Results for crystals that contain arsenic: mean nearest-neighbour distance and density

The following table lists 8 crystals that contain arsenic together with their mean nearest-neighbour distance and density, values that were obtained from PBEsol calculations carried out in VASP 6.6.1. Unlike the other columns, the mean atomic mass is not calculated but simply follows from the formula of each crystal.

```
crystal        structure  mean atomic mass (u)  mean nearest-neighbour distance (Å)  density (g/cm³)
Na3As              Fm-3m                  36.0                                3.068              2.7
Na2Zn2SbAs          P4mm                  62.2                                2.788              4.7
NaAsTeSe             R3m                  76.1                                2.818              5.0
AlGa3SbAs3          Pmm2                  72.8                                2.476              5.0
SnAsF       half-Heusler                  70.9                                2.655              6.1
SbAs              P2_1/m                  98.3                                2.660              6.3
NiRhAs            P4/nmm                  78.8                                2.356             10.2
W4MoAs4C            P3m1                 114.3                                2.454             13.0
```

Of all the crystals listed, Na3As shows the largest mean nearest-neighbour distance (3.068 Å), while the smallest mean nearest-neighbour distance belongs to NiRhAs (2.356 Å). As a rough tendency, rather than a strict rule, the density is lower for those crystals whose mean nearest-neighbour distance is larger.

The comparison between SbAs and AlGa3SbAs3 does not fit this picture. The mean nearest-neighbour distance of SbAs is 2.660 Å, larger than the 2.476 Å of AlGa3SbAs3, but the density of SbAs is higher, at 6.3 g/cm³ compared with 5.0 g/cm³. Although the mean nearest-neighbour distance of AlGa3SbAs3 (2.476 Å) is almost identical to that of W4MoAs4C (2.454 Å), the two differ markedly in density, with 5.0 g/cm³ against 13.0 g/cm³.